Calculated net spin moment per atom, Poisson's ratio and transverse speed of sound for crystals of space group Cmmm

For 6 crystals of space group Cmmm, the net spin moment per atom, Poisson's ratio and transverse speed of sound were calculated at the PBEsol level in VASP 6.6.1. The results are tabulated below.

| crystal | net moment per atom (μB) | Poisson's ratio | transverse speed of sound (km/s) |
|---|---|---|---|
| HfTi2CrN4 | 0.12 | 0.235 | 4.7 |
| NbMnO4 | 0.67 | 0.274 | 3.8 |
| FeCo | 2.14 | 0.307 | 3.3 |
| Ni3Pd | 0.57 | 0.309 | 3.1 |
| NaCoF4 | 0.67 | 0.314 | 2.5 |
| CdCoF4 | 0.50 | 0.379 | 2.3 |

The highest transverse speed of sound in the table belonged to HfTi2CrN4, at 4.7 km/s, and the lowest to CdCoF4, at 2.3 km/s. The ranking by Poisson's ratio was the exact reverse of the ranking by transverse speed of sound. A mean transverse speed of sound of 2.7 km/s was found for the 3 crystals that contain cobalt, compared with 3.9 km/s for the remainder.